Below you'll find 10 crystals of space group P6_3mc with their band gaps. These are calculated values. The method was GLLB-SC, run in GPAW. I took structures that had already been relaxed with PBEsol. The mean atomic mass is not a result of the calculations. It follows from the formula.

```
crystal  band gap (eV)  mean atomic mass (u)
MgS                6.3                 28.18
CuCSN              3.4                 30.41
ZnO                2.2                 40.69
TiSi2C3            2.0                 23.34
HfSi2C3            2.0                 45.12
ZrSiC2             1.8                 35.83
ZrSi2C3            1.5                 30.57
NbInC2             0.9                 57.94
SiGe               0.9                 50.36
SiGe3              0.4                 61.49
```

Crystals with a higher mean atomic mass mostly have a smaller band gap. It is a tendency, not a strict rule. HfSi2C3 is one case that doesn't fit. Its mean atomic mass of 45.12 u is higher than the 30.57 u of ZrSi2C3. Its band gap of 2.0 eV is larger than the 1.5 eV of ZrSi2C3. In the series TiSi2C3 2.0 eV, ZrSi2C3 1.5 eV, HfSi2C3 2.0 eV, one element moves down its group. The band gap goes up at some steps and down at others.